Crystals of space group Cmcm: width of the top valence band, volume per atom and minimum direct gap

For 8 crystals of space group Cmcm, width of the top valence band, volume per atom and minimum direct gap were computed at the PBEsol level using the unnamed plane-wave code and are summarized in the table.

\begin{tabular}{lrrr}
\hline
crystal & top valence band width (eV) & volume per atom (Å³) & minimum direct gap (eV) \\
\hline
C & 3.69 & 6.09 & 3.51 \\
Ga2O3 & 0.88 & 9.25 & 1.53 \\
TiAl2O5 & 0.65 & 10.16 & 3.30 \\
WO3 & 1.45 & 13.92 & 1.43 \\
Ag2S & 1.48 & 19.39 & 0.95 \\
Si & 1.97 & 21.57 & 0.49 \\
Rb2PdP2 & 0.61 & 28.00 & 1.07 \\
TlSnI3 & 0.80 & 38.44 & 1.49 \\
\hline
\end{tabular}

A larger minimum direct gap is mostly accompanied by a smaller volume per atom. Compared with Ag2S, TlSnI3 has a larger minimum direct gap (1.49 eV against 0.95 eV), while its volume per atom is larger (38.44 Å³ against 19.39 Å³). The largest volume per atom is found for TlSnI3, the smallest volume per atom for C.